Using SevenNet and SevenNet-l3i5, we calculated the formation energy and volume per atom of 7 crystals that contain aluminium, and the table that follows lists them for each crystal.

```json
[
  {"crystal": "Al2Cu3Rh3", "structure": "R-3m", "formation energy (eV/atom)": -0.323, "volume per atom (Å³)": 13.55},
  {"crystal": "AlAuSe2", "structure": "P3m1", "formation energy (eV/atom)": -0.377, "volume per atom (Å³)": 25.99},
  {"crystal": "AlGa5N6", "structure": "P31m", "formation energy (eV/atom)": -0.665, "volume per atom (Å³)": 11.54},
  {"crystal": "Al7Ni5Pt2", "structure": "P2/m", "formation energy (eV/atom)": -0.747, "volume per atom (Å³)": 12.86},
  {"crystal": "Sc2AlGa3N6", "structure": "C2/m", "formation energy (eV/atom)": -0.855, "volume per atom (Å³)": 10.21},
  {"crystal": "MgAl2O4", "structure": "I4/mmm", "formation energy (eV/atom)": -1.906, "volume per atom (Å³)": 10.05},
  {"crystal": "La2ScAlO6", "structure": "P4/mbm", "formation energy (eV/atom)": -3.381, "volume per atom (Å³)": 12.28}
]
```

Of all the crystals here, Al2Cu3Rh3 has the highest formation energy (-0.323 eV/atom), while La2ScAlO6 has the lowest (-3.381 eV/atom). As a rule, though not without exceptions, the crystals whose volume per atom is larger are also those whose formation energy is higher. You can see an exception in La2ScAlO6 and Sc2AlGa3N6: La2ScAlO6 has the larger volume per atom of the two, 12.28 Å³ compared with 10.21 Å³, and still its formation energy (-3.381 eV/atom) is lower than that of Sc2AlGa3N6 (-0.855 eV/atom).